**Work function and mean nearest-neighbour distance of films with (11-20) faces: calculated values**

The table below lists the work function and mean nearest-neighbour distance of 11 films with (11-20) faces, as they were calculated with PBE in SIESTA.

```
crystal	crystal structure	film	work function (eV)	mean nearest-neighbour distance (Å)
AuPd(11-20)	–	8 Å, Au at the surface	4.888	2.7570
Ag2O(11-20)	CdI2 type	12.8 Å	4.887	2.2969
CoNiSi2Ge2(11-20)	R3m	7.8 Å	4.647	2.3764
ZnSnN2(11-20)	P-6m2	7.4 Å	4.332	2.0927
AuPdSn2(11-20)	–	8 Å, Sn at the surface	4.252	2.7677
WN(11-20)	WC type	11.5 Å	4.188	2.1554
Ag2F(11-20)	CdI2 type	4.6 Å	4.164	2.4404
MoN(11-20)	WC type	10.0 Å	4.061	2.1416
VNiF(11-20)	R3m	5.2 Å	3.904	2.0959
Ti2O(11-20)	CdI2 type	8.9 Å	2.490	2.0603
SrLa(11-20)	WC type	3.9 Å	1.286	3.7740
```

Between the mean nearest-neighbour distance and the work function, no clear relation could be made out for these crystals. The largest work function in the table was that of AuPd(11-20), 4.888 eV, and the smallest was that of SrLa(11-20), 1.286 eV.